For 10 crystals of two elements, the density, minimum direct gap and mean nearest-neighbour distance were computed with r2SCAN+D3(BJ)-ATM, using the unnamed plane-wave code. The results are given in the table. No calculation was needed for the mean atomic mass, since it follows from the formula.

| crystal | density (g/cm³) | minimum direct gap (eV) | mean atomic mass (u) | mean nearest-neighbour distance (Å) |
|---|---|---|---|---|
| NaBr (rock salt) | 3.324 | 5.06 | 51 | 2.951 |
| SnS2 (P6_3mc) | 4.349 | 1.90 | 61 | 2.570 |
| MoS2 (R3m) | 4.892 | 1.79 | 53 | 2.402 |
| ZnO (rock salt) | 7.003 | 3.07 | 41 | 2.129 |
| Sc2O3 (Fdd2) | 4.158 | 3.44 | 28 | 2.058 |
| SnO2 (Pbcn) | 7.070 | 2.14 | 50 | 2.031 |
| Ga2O3 (R-3c) | 6.491 | 3.87 | 37 | 1.922 |
| MgH2 (rutile) | 1.472 | 5.30 | 9 | 1.921 |
| Al2O3 (C2/m) | 3.639 | 5.92 | 20 | 1.783 |
| BN (zinc blende) | 3.520 | 9.61 | 12 | 1.561 |

The mean atomic mass and the minimum direct gap tend to move in opposite directions here: a higher mean atomic mass usually comes with a smaller minimum direct gap. Compare NaBr with ZnO. Although NaBr has the higher mean atomic mass (51 u versus 41 u), its minimum direct gap of 5.06 eV is larger than the 3.07 eV of ZnO. Looking at the minimum direct gap column, the largest value is 9.61 eV for BN and the smallest is 1.79 eV for MoS2.